For 13 crystals of space group C2/m, the mean nearest-neighbour distance and transverse speed of sound were calculated with MACE-MPA-0 in MACE 0.3.16. The values are given below. Whether each of these crystals can actually be made is not established by such calculations, and some are known only on paper.

```json
[
  {"crystal": "Cu5Pt", "mean nearest-neighbour distance (Å)": 2.604, "transverse speed of sound (km/s)": 2.19},
  {"crystal": "TaNb4P5", "mean nearest-neighbour distance (Å)": 2.473, "transverse speed of sound (km/s)": 2.99},
  {"crystal": "ScZnAu6", "mean nearest-neighbour distance (Å)": 2.881, "transverse speed of sound (km/s)": 1.08},
  {"crystal": "NaLiY2Se4", "mean nearest-neighbour distance (Å)": 2.894, "transverse speed of sound (km/s)": 2.27},
  {"crystal": "Y3Sc2GaN6", "mean nearest-neighbour distance (Å)": 2.275, "transverse speed of sound (km/s)": 4.15},
  {"crystal": "GaIn2Cu3O6", "mean nearest-neighbour distance (Å)": 1.928, "transverse speed of sound (km/s)": 2.60},
  {"crystal": "Al6Pt5Ru", "mean nearest-neighbour distance (Å)": 2.604, "transverse speed of sound (km/s)": 2.25},
  {"crystal": "Ti2W3Si4", "mean nearest-neighbour distance (Å)": 2.589, "transverse speed of sound (km/s)": 2.67},
  {"crystal": "CoPt2Rh", "mean nearest-neighbour distance (Å)": 2.697, "transverse speed of sound (km/s)": 2.54},
  {"crystal": "ZrTi2MoC4", "mean nearest-neighbour distance (Å)": 2.164, "transverse speed of sound (km/s)": 5.35},
  {"crystal": "KHgSe", "mean nearest-neighbour distance (Å)": 2.965, "transverse speed of sound (km/s)": 1.20},
  {"crystal": "MnNi2Pt", "mean nearest-neighbour distance (Å)": 2.594, "transverse speed of sound (km/s)": 2.59},
  {"crystal": "TaAsP", "mean nearest-neighbour distance (Å)": 2.488, "transverse speed of sound (km/s)": 2.92}
]
```

Transverse speed of sound: maximum for ZrTi2MoC4 (5.35 km/s), minimum for ScZnAu6 (1.08 km/s). A higher transverse speed of sound tends to go with a smaller mean nearest-neighbour distance, though not in every case. An exception is TaNb4P5: its transverse speed of sound is higher than that of GaIn2Cu3O6 (2.99 km/s against 2.60 km/s), yet its mean nearest-neighbour distance is larger (2.473 Å against 1.928 Å). GaIn2Cu3O6 and MnNi2Pt have nearly the same transverse speed of sound (2.60 km/s and 2.59 km/s) but clearly different mean nearest-neighbour distances (1.928 Å and 2.594 Å).